**Electron affinity, band gap and ionisation energy computed for films that contain oxygen**

This table contains calculated values of electron affinity, band gap and ionisation energy for 13 films that contain oxygen. The calculations used PBE and were carried out in SIESTA. Structural relaxation was performed separately, with LDA.

| crystal | crystal structure | film | electron affinity (eV) | band gap (eV) | ionisation energy (eV) |
|---|---|---|---|---|---|
| SiPbO4(100) | Pmn2_1 | 6.0 Å | 7.02 | 0.361 | 7.38 |
| SnSiO4(010) | Cmmm | 15.9 Å | 5.40 | 1.655 | 7.06 |
| CdO(10-10) | wurtzite | 9.3 Å | 5.07 | 0.429 | 5.50 |
| GaAgO2(11-20) | P3m1 | 7.7 Å | 4.98 | 0.859 | 5.84 |
| Ga2O3(100) | C2/m | 5.9 Å | 4.57 | 2.374 | 6.94 |
| InGaZnO4(11-20) | R3m | 6.6 Å | 4.39 | 1.812 | 6.21 |
| HfTiO4(100) | P-42_1m | 9.3 Å | 4.27 | 3.043 | 7.32 |
| ZrTiO4(100) | P2_1 | 4.8 Å | 4.23 | 2.841 | 7.07 |
| CaMoO4(001) | I4_1/a | 5.5 Å | 3.45 | 3.615 | 7.07 |
| HfWO4(001) | P2_1/c | 5.1 Å | 3.31 | 1.018 | 4.33 |
| ScAlO3(11-20) | R3c | 5.0 Å | 2.34 | 4.056 | 6.40 |
| ZrHfO4(010) | Pmmn | 5.3 Å | 1.86 | 2.481 | 4.34 |
| ZrO2(010) | P2_1/c | 7.8 Å | 0.96 | 2.393 | 3.35 |

Band gap ranges from 0.361 eV for SiPbO4(100) to 4.056 eV for ScAlO3(11-20). In general, where the band gap is larger, the electron affinity is smaller. CaMoO4(001) and ZrO2(010) deviate from this tendency. CaMoO4(001) has the larger band gap of the two (3.615 eV against 2.393 eV), yet its electron affinity is larger than that of ZrO2(010) (3.45 eV against 0.96 eV). The band gap is almost equal for Ga2O3(100) (2.374 eV) and ZrO2(010) (2.393 eV). The electron affinity, however, differs clearly: 4.57 eV against 0.96 eV.